Table of maximum zone-centre phonon frequency without LO shift, density of states near the Fermi level and band gap for crystals of four elements

With PBE in VASP 6.6.1, the maximum zone-centre phonon frequency without LO shift, density of states near the Fermi level and band gap were calculated for 10 crystals of four elements, and the table collects the results. Only the mean atomic mass is taken directly from the formula.

| crystal | mean atomic mass (u) | max. phonon at Γ, no LO shift (cm⁻¹) | DOS within 0.2 eV of the Fermi level (states/eV per atom) | band gap (eV) |
|---|---|---|---|---|
| AlWCN (P3m1) | 59 | 745.24 | 0.247 | 0.00 |
| YBe2BrN2 (P-6m2) | 36 | 597.10 | 0.343 | 0.00 |
| Zr2TaNbN4 (P-6m2) | 64 | 636.64 | 0.394 | 0.00 |
| WMoSiN (Pmm2) | 80 | 508.30 | 0.422 | 0.00 |
| AlNiCuAg (F-43m) | 64 | 259.67 | 0.439 | 0.00 |
| InNiCuAg (F-43m) | 86 | 175.43 | 0.452 | 0.00 |
| TiTaCoRu (P4mm) | 97 | 289.29 | 0.689 | 0.00 |
| TiZn2Ni2Au (P4mm) | 82 | 236.89 | 0.763 | 0.00 |
| TaCoRhRu (Pmmm) | 111 | 221.88 | 0.949 | 0.00 |
| BaPbSO6 (F-43m) | 53 | 722.66 | 1.321 | 0.00 |

At the extremes of maximum zone-centre phonon frequency without LO shift stand AlWCN with 745.24 cm⁻¹ and InNiCuAg with 175.43 cm⁻¹. As a tendency, crystals whose maximum zone-centre phonon frequency without LO shift is higher have a lower mean atomic mass. The tendency does not hold for AlWCN and YBe2BrN2: the maximum zone-centre phonon frequency without LO shift of AlWCN is higher (745.24 cm⁻¹ against 597.10 cm⁻¹), but its mean atomic mass, 59 u, is higher than that of YBe2BrN2, 36 u. Also contrary to the tendency, TiTaCoRu has a higher maximum zone-centre phonon frequency without LO shift than TiZn2Ni2Au, 289.29 cm⁻¹ compared with 236.89 cm⁻¹, while its mean atomic mass, at 97 u, is higher than the 82 u found for TiZn2Ni2Au.